### Results for point defects in crystals that contain hafnium: distance to the site's neighbours, change in volume per atom and substitution energy

Listed below are 10 point defects in crystals that contain hafnium together with their distance to the site's neighbours, change in volume per atom and substitution energy, as obtained from calculations with PET-OMat-S in UPET 0.3.1.

```
crystal,crystal structure,defect,mean distance to neighbours (Å),change in volume (%),substitution energy (eV)
HfTa2C3,Immm,"B-doped, −1.5% biaxial strain in the (001) plane, cell of 30 atoms",2.252,0.252,0.470
HfTiN,Cmmm,"Na-doped, cell of 24 atoms",2.312,0.553,3.429
ZrHfAs3Se,Cmm2,"Si-doped, +3% biaxial strain in the (110) plane, cell of 24 atoms",2.846,-0.316,1.356
Hf4C3N,R-3m,"Cl-doped, cell of 32 atoms",2.493,2.227,1.660
Hf3Ge2,P4/mbm,"As-doped, cell of 30 atoms",2.794,-0.067,-0.494
HfN,rock salt,"H-doped, cell of 32 atoms",2.249,-0.050,3.115
HfO2,P2_1/c,"Cu-doped, cell of 24 atoms",2.171,-0.990,11.619
Zr3HfN4,Cmmm,"Nb-doped, cell of 32 atoms",2.308,-0.326,1.671
HfAu2,I4/mmm,"Al-doped, cell of 27 atoms",2.887,-0.904,0.637
ZrHfO4,P2_1,"Y-doped, cell of 24 atoms",2.284,1.628,2.157
```

The distance to the site's neighbours and the change in volume per atom do not appear to be related in any systematic way for these crystals. A similar distance to the site's neighbours does not imply a similar change in volume per atom. For Nb-doped Zr3HfN4 and Y-doped ZrHfO4, the distance to the site's neighbours is 2.308 Å and 2.284 Å, respectively, while the change in volume per atom is −0.326 % and 1.628 %. The change in volume per atom ranges from −0.990 % for Cu-doped HfO2 to 2.227 % for Cl-doped Hf4C3N. Only neutral defects are treated, and the pure elements serve as the reservoir for exchanged atoms.